**Minimum direct gaps computed for crystals that contain nitrogen**

This table lists the minimum direct gaps of 12 crystals that contain nitrogen, calculated with LDA in ABINIT. Prior to these calculations, all structures had been relaxed using PBEsol. Mean atomic masses are derived from the formulas and do not depend on the calculations.

| crystal | structure | mean atomic mass (u) | minimum direct gap (eV) |
|---|---|---|---|
| GaAlN2 | I-42d | 31.2 | 2.94 |
| Sc3InN4 | Pmmn | 38.2 | 1.43 |
| ScAl3N4 | Pm-3m | 22.7 | 1.96 |
| Al5GaN6 | P31m | 24.1 | 3.81 |
| GaAlN2 | P-4m2 | 31.2 | 2.89 |
| HfSi3Ge2N8 | C2 | 37.1 | 1.99 |
| Al2GaN3 | I4/mmm | 27.6 | 3.37 |
| CaMg2N2 | P-3m1 | 23.3 | 2.19 |
| Cs2LiIrC6N6 | Fm-3m | 38.8 | 5.51 |
| YAl4BN6 | P3m1 | 24.3 | 2.03 |
| YAl7N8 | P3m1 | 24.4 | 2.56 |
| Sc3AlN4 | Cmmm | 27.2 | 0.16 |

Within the table, the minimum direct gap is largest for Cs2LiIrC6N6, at 5.51 eV, and smallest for Sc3AlN4, at 0.16 eV. In this table, the minimum direct gap and the mean atomic mass show no clear relation. A similar minimum direct gap does not imply a similar mean atomic mass: ScAl3N4 (1.96 eV, 22.7 u) and HfSi3Ge2N8 (1.99 eV, 37.1 u) are an example. The 3 crystals that contain scandium have a mean minimum direct gap of 1.18 eV, compared with 3.03 eV for the others.